## Computed values of shear modulus, elastic constant C13 and formation energy for crystals of three elements

This table contains 19 crystals of three elements together with their shear modulus, elastic constant C13 and formation energy. None of the values were taken from elsewhere, since I calculated all of them with PET-OMAD-S in UPET.

| crystal | structure | shear modulus (GPa) | C13 (GPa) | formation energy (eV/atom) |
|---|---|---|---|---|
| NbVSi | P3m1 | 33.0 | 138 | 0.03 |
| Mg4PCl5 | P-62m | 11.3 | 14 | -1.48 |
| Y3Mg2Sn | P-3m1 | 24.1 | 17 | -0.38 |
| Zn3SnTe4 | P4/mmm | 20.1 | 31 | -0.17 |
| ZnCd2Se3 | I-4m2 | 18.7 | 48 | -0.59 |
| Sr6GaP5 | P6_3/mcm | 22.7 | 22 | -1.03 |
| Al4As2S3 | P-6m2 | 16.0 | 30 | -0.50 |
| Al2Ru3Mo3 | R32 | 96.5 | 175 | -0.17 |
| MgAuPd6 | P4/mmm | 47.0 | 149 | -0.26 |
| TaVN2 | P321 | 167.5 | 151 | -1.23 |
| MgHfSb2 | R-3m | 20.6 | 57 | -0.37 |
| Y2GaN3 | P-3m1 | 38.9 | 95 | -1.24 |
| Zr3Ge3N8 | R-3m | 111.5 | 115 | -0.75 |
| VW2N3 | R32 | 159.2 | 254 | -0.74 |
| Ti3SiS8 | R-3m | 31.3 | 27 | -1.13 |
| Pt6SiGe2 | P-6 | 34.2 | 192 | -0.47 |
| BaLi2Ga2 | I4/mmm | 14.4 | 15 | -0.29 |
| CdZnS2 | R3m | 23.8 | 45 | -0.70 |
| HfTa5C6 | P-3m1 | 164.6 | 215 | -0.76 |

There is a rough trend in the table. The crystals with a higher elastic constant C13 usually also have a higher shear modulus. For ZnCd2Se3 and Y3Mg2Sn, the relation is reversed. The elastic constant C13 of ZnCd2Se3 is higher (48 GPa against 17 GPa), but its shear modulus is lower (18.7 GPa against 24.1 GPa).